For 9 crystals of space group Imma we calculated the formation energy, density and mean nearest-neighbour distance with PBEsol, using GPAW. The results are collected in the table below. The mean atomic mass is not a calculated quantity but follows directly from the chemical formula.

```
crystal  formation energy (eV/atom)  density (g/cm³)  mean nearest-neighbour distance (Å)  mean atomic mass (u)
RuW                          0.1005           16.244                               2.7280                   142
AuPd                        -0.0601           15.844                               2.8209                   152
Hf4SiC                      -0.3560           11.166                               2.3295                   126
CdCuAg                       0.0490            9.591                               2.6588                    95
YMgIr                       -0.4489            8.670                               2.7384                   102
PdWS4                       -0.3499            6.011                               2.3827                    70
Zr4SiC                      -0.4345            5.760                               2.3398                    67
SrZrO3                      -3.3876            5.507                               2.1660                    45
Ti4SiC                      -0.3126            4.217                               2.1794                    39
```

Broadly speaking, the mean nearest-neighbour distance follows the mean atomic mass: where one is higher, the other is usually larger. The comparison of Hf4SiC with CdCuAg runs counter to this trend. Although Hf4SiC has the higher mean atomic mass of the two (126 u against 95 u), its mean nearest-neighbour distance is smaller (2.3295 Å against 2.6588 Å). The largest mean nearest-neighbour distance in the table is that of AuPd (2.8209 Å), and the smallest is that of SrZrO3 (2.1660 Å). The mean nearest-neighbour distance does not follow a single direction in the series Ti4SiC 2.1794 Å, Zr4SiC 2.3398 Å, Hf4SiC 2.3295 Å, although all other elements are kept the same.